Table of maximum shift of a host atom, outward shift of the neighbours and density of states near the Fermi level for point defects in crystals that contain tungsten

The table below lists the maximum shift of a host atom, outward shift of the neighbours and density of states near the Fermi level of 6 point defects in crystals that contain tungsten. All values were calculated with PBE in VASP 6.6.1.

```
crystal     crystal structure                                                      defect  max. shift of a host atom (Å)  mean outward shift of neighbours (Å)  DOS within 0.4 eV of the Fermi level (states/eV per atom)
W2MoC3                  P-6m2                          Mo-on-W antisite, cell of 24 atoms                          0.004                                   0.0                                                       0.19
WMo3Si4Ge4               P4mm  W-on-Mo antisite (next to 5 Ge and 5 Si), cell of 24 atoms                          0.005                                   0.0                                                       0.20
CrWB8                    C2/m                   B vacancy (site 3 of 4), cell of 29 atoms                          0.074                                   0.0                                                       0.25
VWN2                 P6_3/mmc                                 W vacancy, cell of 31 atoms                          0.093                                   0.0                                                       0.26
TaWSi4                   C2/m                                Ta vacancy, cell of 35 atoms                          0.108                                  -0.1                                                       0.29
HfW2              cubic Laves                                Hf vacancy, cell of 23 atoms                          0.004                                   0.0                                                       0.72
```

The maximum shift of a host atom and the outward shift of the neighbours tend to run in opposite directions here. Where the maximum shift of a host atom is larger, the outward shift of the neighbours is mostly smaller.